Crystals of three elements: density of states near the Fermi level, degree of spin polarisation near the Fermi level and maximum atomic spin moment

Listed here are 13 crystals of three elements together with their density of states near the Fermi level, degree of spin polarisation near the Fermi level and maximum atomic spin moment. The values were computed with PBEsol in Quantum ESPRESSO 7.5.

| crystal | structure | DOS within 0.2 eV of the Fermi level (states/eV per atom) | degree of spin polarisation (%) | max. spin moment of an atom (μB) |
|---|---|---|---|---|
| MnCo2Ge | Heusler | 0.31 | 94.82 | 2.9 |
| Sc3FeC4 | Immm | 0.38 | 10.06 | 0.6 |
| BaMoS3 | P6_3/mmc | 0.42 | 66.60 | 0.8 |
| MnAlPt | P6_3/mmc | 0.57 | 36.03 | 3.2 |
| Mn2CoO3 | Immm | 0.57 | 5.69 | 3.7 |
| Co3SiGe | Cmcm | 0.59 | 9.30 | 0.6 |
| Co5Si3Ge2 | P4/mmm | 0.65 | 24.41 | 0.5 |
| CrSiPb | C2 | 0.75 | 13.44 | 2.0 |
| VFeN2 | P-4m2 | 0.77 | 0.91 | 0.3 |
| Al3CoNi | R3m | 0.92 | 48.21 | 1.2 |
| Co8SiN | P-42m | 1.01 | 27.39 | 1.2 |
| TiPt4Mo | F-43m | 1.04 | 10.11 | 0.8 |
| CoNi2Si | Heusler | 1.27 | 56.50 | 1.2 |

The maximum atomic spin moment does not follow the density of states near the Fermi level in any evident way here. The mean density of states near the Fermi level is 0.48 states/eV per atom among the 3 crystals that contain manganese and 0.78 states/eV per atom among the remainder. Of all entries, CoNi2Si has the highest density of states near the Fermi level (1.27 states/eV per atom) and MnCo2Ge the lowest (0.31 states/eV per atom).